Listed are 12 crystals of space group R-3m that contain nitrogen together with their formation energy, volume per atom and density. The numbers come from calculations with PBE, run in VASP. The mean atomic mass in the table is taken from the formula, not from the calculations.

```
crystal     formation energy (eV/atom)  mean atomic mass (u)  volume per atom (Å³)  density (g/cm³)
V4MoN5                          −0.816                    37                  9.04            6.790
ScAl6InN8                       −1.031                    27                  9.39            4.794
Ti4C3N                          −1.126                    30                 10.03            4.995
Ga3In2N5                         0.185                    51                 11.06            7.636
Sc8AlGaN10                      −1.609                    30                 11.07            4.474
ZrNb3N4                         −1.190                    53                 11.10            7.968
Hf4C3N                          −1.246                    96                 12.36           12.834
Ti2N                            −1.256                    37                 12.59            4.826
Lu3Sc2N5                        −1.880                    68                 12.67            8.977
Zr4C3N                          −1.168                    52                 12.86            6.695
GeSn5N8                          0.228                    56                 13.10            7.048
ZrGeN2                          −0.557                    48                 13.11            6.077
```

The highest density in the table belongs to Hf4C3N, at 12.834 g/cm³. At the other end, Sc8AlGaN10 has the lowest density, at 4.474 g/cm³. Crystals with a higher mean atomic mass tend to have a higher density as well, though the trend has exceptions.

ZrGeN2 runs against this trend. Its mean atomic mass is higher than that of V4MoN5 (48 u against 37 u), yet its density is lower (6.077 g/cm³ against 6.790 g/cm³). Why is ZrGeN2 less dense than V4MoN5 despite its heavier atoms? Its atoms occupy more space, 13.11 Å³ compared with 9.04 Å³, and density is just mean atomic mass over volume per atom. Consider Ti4C3N 4.995 g/cm³, Zr4C3N 6.695 g/cm³, Hf4C3N 12.834 g/cm³. Only one element differs between neighbours, moving down a group, and the density grows at each step.